**Effective hole mass, effective electron mass and minimum direct gap for a set of crystals of four elements**

For 9 crystals of four elements, the effective hole mass, effective electron mass and minimum direct gap were calculated with VASP 6.6.1 at the TASK level and are given in the table. The crystal structures had been relaxed with r2SCAN before these calculations. The column of mean atomic mass is derived from the formula of each crystal rather than calculated.

\begin{tabular}{lrrrrr}
\hline
crystal & structure & hole mass (mₑ) & electron mass (mₑ) & minimum direct gap (eV) & mean atomic mass (u) \\
\hline
GaBAsP & Pmm2 & 0.211 & 0.25 & 0.93 & 47 \\
BaZrAl2O6 & P4/mmm & 1.874 & 0.73 & 3.03 & 38 \\
Al5Ga3Sb4As4 & Cm & 0.223 & 0.22 & 0.73 & 71 \\
AlGa4In3As8 & Pm & 0.180 & 0.07 & 0.84 & 78 \\
Cu2B2SeS3 & C2 & 0.533 & 0.42 & 2.17 & 40 \\
AlGaSbAs & P3m1 & 0.207 & 0.10 & 0.44 & 73 \\
AlIn5As3P3 & P3m1 & 0.207 & 0.10 & 1.44 & 77 \\
BaHfAl2O6 & P4/mmm & 2.011 & 0.64 & 3.63 & 47 \\
BaTiAl2O6 & P4/mmm & 1.974 & 1.26 & 1.12 & 34 \\
\hline
\end{tabular}

Crystals with a larger effective hole mass mostly also have a larger effective electron mass. One exception is Al5Ga3Sb4As4. Its effective hole mass is larger than that of GaBAsP (0.223 mₑ against 0.211 mₑ), but its effective electron mass, 0.22 mₑ, is smaller than that of GaBAsP, 0.25 mₑ. In the series BaTiAl2O6 1.974 mₑ, BaZrAl2O6 1.874 mₑ, BaHfAl2O6 2.011 mₑ, one element is replaced by the next one down its group, but the effective hole mass does not change in one direction throughout. Separating the 3 crystals that contain oxygen from the others gives mean effective hole masses of 1.953 mₑ and 0.260 mₑ, respectively. The effective hole mass ranges from 0.180 mₑ for AlGa4In3As8 to 2.011 mₑ for BaHfAl2O6.